Mean nearest-neighbour distance and surface energy for a set of films with (110) faces that contain zinc

Collected here are the mean nearest-neighbour distance and surface energy of 10 films with (110) faces that contain zinc, as obtained from PET-MAD-S 1.6 calculations in UPET.

| crystal | crystal structure | film | mean nearest-neighbour distance (Å) | surface energy (J/m²) |
|---|---|---|---|---|
| V2Zn2O7(110) | C2/m | 5.0 Å | 1.762 | 0.461 |
| ZnSnSb2(110) | I-42d | 8.9 Å | 2.683 | 0.550 |
| BaZnF4(110) | Cmc2_1 | 4.0 Å | 2.046 | 0.564 |
| ZnCu2Hg(110) | Pmmm | 6.4 Å | 2.572 | 0.924 |
| Th3LaZn2(110) | Fmm2 | 9.7 Å | 2.976 | 1.141 |
| LiZnN(110) | half-Heusler | 5.2 Å | 2.040 | 1.197 |
| Ca4ZnO5(110) | I4/m | 10.6 Å | 2.178 | 1.271 |
| ZnAgPt2(110) | P4/mmm | 6.1 Å | 2.644 | 1.603 |
| ZnCu4(110) | I4/m | 4.1 Å | 2.442 | 1.936 |
| TiZn(110) | CsCl type | 10.9 Å | 2.682 | 2.023 |

The surface energy spans from 0.461 J/m² for V2Zn2O7(110) up to 2.023 J/m² for TiZn(110). No clear relation between mean nearest-neighbour distance and surface energy appears in this table.